# Point defects in crystals that contain nickel and their distance to the site's neighbours and change in volume per atom

Below are 15 point defects in crystals that contain nickel. Their distance to the site's neighbours and change in volume per atom were calculated with MACE-MPA-0. The program was MACE.

\begin{tabular}{lrrrr}
\hline
crystal & crystal structure & defect & mean distance to neighbours (Å) & change in volume (\%) \\
\hline
Co3NiSi8 & Cmmm & Au-doped, cell of 24 atoms & 2.5449 & 4.02 \\
NiIrSi2 & Pmm2 & 8.33\% Sn & 2.5127 & 3.44 \\
Ni3Pb2S2 & R-3m & Mg-doped, cell of 28 atoms & 2.3885 & 2.75 \\
NiSi & Pnma & Sn-doped, cell of 32 atoms & 2.5744 & 2.62 \\
Al3CoNi2 & P-3m1 & Ga-doped, cell of 36 atoms & 2.6204 & 1.58 \\
Ni3Si & R-3m & 4.17\% Au, +1.2\% biaxial strain in the (111) plane & 2.5714 & 1.37 \\
NiPtIr2Si4 & Pm & 12.5\% Ga & 2.6273 & 1.24 \\
Ni2PtIrSi4 & Pm & 6.25\% Ge & 2.4744 & 0.73 \\
FeNi3 & Cu3Au type & 12.5\% Zn & 2.5322 & 0.21 \\
LaNi5 & P6/mmm & 16.7\% K & 3.1111 & 0.20 \\
MnNi2Sn & Heusler & 25\% In & 2.6438 & 0.04 \\
InFeNi6 & P4/mmm & 8.33\% Co & 2.6361 & 0.00 \\
NiCuAgSn & Pmm2 & 12.5\% In & 2.8096 & -0.06 \\
Fe4Ni3Pt & Cmmm & Ir-doped, cell of 32 atoms & 2.5790 & -0.40 \\
ZrNi2 & cubic Laves & 25\% Ti & 2.8715 & -2.37 \\
\hline
\end{tabular}

Compare the distance to the site's neighbours with the change in volume per atom. Where the distance to the site's neighbours is larger, the change in volume per atom tends to be smaller. Compare Sn-doped NiSi with Ni2PtIrSi4 with 6.25% Ge. Sn-doped NiSi has a distance to the site's neighbours of 2.5744 Å, Ni2PtIrSi4 with 6.25% Ge one of 2.4744 Å. Still, Sn-doped NiSi has a larger change in volume per atom, with 2.62 % against 0.73 %.